### Computed mean nearest-neighbour distance, density and formation energy for a set of crystals that contain silicon

We report the mean nearest-neighbour distance, density and formation energy of 7 crystals that contain silicon, calculated at the WC level with GPAW.

```
crystal     structure  mean nearest-neighbour distance (Å)  density (g/cm³)  formation energy (eV/atom)
Na2PtSi2        P-3m1                               2.5389            3.428                        0.14
SiGeSn2          P3m1                               2.5207            5.078                        0.09
K2PtSi2         P-3m1                               2.6438            2.982                        0.06
Rb2PtSi2        P-3m1                               2.6937            3.512                        0.04
Ga2CdSiAs4      I-42m                               2.4239            5.144                       -0.20
TiSi5N8         F-43m                               1.8541            4.045                       -1.06
SnSiO4          P-4m2                               1.8407            5.553                       -1.79
```

Values of the density range from 2.982 g/cm³ for K2PtSi2 to 5.553 g/cm³ for SnSiO4. On the whole, the data show an inverse tendency, with a lower density mostly found alongside a larger mean nearest-neighbour distance. Comparing SiGeSn2 with TiSi5N8 illustrates a departure from the trend. With a mean nearest-neighbour distance of 2.5207 Å against 1.8541 Å, SiGeSn2 might be expected to follow the pattern, yet its density of 5.078 g/cm³ is higher than the 4.045 g/cm³ found for TiSi5N8.